We calculated the effective electron mass and band gap for 12 crystals of three elements, using PW91 in Quantum ESPRESSO, and collected the results in the table that follows. The geometries used here come from an earlier relaxation with PBE. The mean atomic mass is just the formula worked out, not something the calculations produce.

```
crystal   structure  electron mass (mₑ)  mean atomic mass (u)  band gap (eV)
TiSiC2       P6_3mc                0.38                    25            1.0
Si4SnC5         R3m                0.39                    29            1.1
TiGeO4         Pmmm                0.47                    31            1.3
Si4PbC5         R3m                0.38                    38            0.5
TiSn3O8       I-42m                0.34                    44            1.7
ScInN2         P3m1                0.20                    47            1.4
Zr2HfO6          C2                0.64                    51            4.6
Hf3TiO8       I-42m                3.03                    59            3.4
La4S3N2        Pnnm                0.95                    76            1.2
Al4BiSb3      P-4m2                0.05                    85            0.7
K6HgTe4      P6_3mc                0.29                    86            1.3
La4Te3N2       Pnnm                0.65                   107            0.7
```

If you run down the column, Hf3TiO8 has the largest effective electron mass at 3.03 mₑ, and Al4BiSb3 has the smallest at 0.05 mₑ. Sorting by band gap leaves the effective electron masses scattered, so for this set there is no clear link between them. Averaged over the 4 crystals that contain oxygen, the effective electron mass is 1.12 mₑ. For the remaining ones it is 0.41 mₑ.